**Calculated maximum gap near the Fermi level and maximum atomic spin moment of point defects in crystals that contain fluorine**

The following entries cover 9 point defects in crystals that contain fluorine. Their maximum gap near the Fermi level and maximum atomic spin moment are calculated values, obtained with LDA in CP2K 2026.2. All structures used here had first been relaxed with r2SCAN.

\begin{tabular}{lrrrr}
\hline
crystal & crystal structure & defect & max. gap near the Fermi level (eV) & max. spin moment of an atom (μB) \\
\hline
K2NaAlF6 & Fm-3m & K vacancy, cell of 39 atoms & 7.1 & 0.044 \\
NaBiF4 & R-3m & Cd-doped, cell of 24 atoms & 4.4 & 0.075 \\
AgHF2 & R-3m & Ag vacancy, cell of 31 atoms & 1.3 & 0.201 \\
PbF2 & Pnma & F vacancy (3-fold site), cell of 23 atoms & 2.7 & 0.524 \\
AlF3 & R-3c & F vacancy, cell of 31 atoms & 5.1 & 0.539 \\
NaIO2F2 & Cmcm & Hg-doped, cell of 24 atoms & 2.1 & 0.673 \\
PbClF & P4/nmm & Se-doped, cell of 24 atoms & 2.1 & 0.806 \\
MoBiF6 & R-3 & Bi-on-Mo antisite, cell of 32 atoms & 1.2 & 2.858 \\
CaCrF4 & I4/mcm & O-doped, cell of 24 atoms & 0.7 & 3.975 \\
\hline
\end{tabular}

A larger maximum atomic spin moment generally goes with a smaller maximum gap near the Fermi level in this table, with some exceptions. Compared with the Ag vacancy in AgHF2, the F vacancy in AlF3 has the larger maximum atomic spin moment (0.539 μB against 0.201 μB) and yet the larger maximum gap near the Fermi level (5.1 eV against 1.3 eV).

In this table the largest maximum gap near the Fermi level belongs to the K vacancy in K2NaAlF6 (7.1 eV) and the smallest to O-doped CaCrF4 (0.7 eV). Among the entries, 3 crystals contain sodium. Their mean maximum gap near the Fermi level is 4.5 eV, while that of the others is 2.2 eV.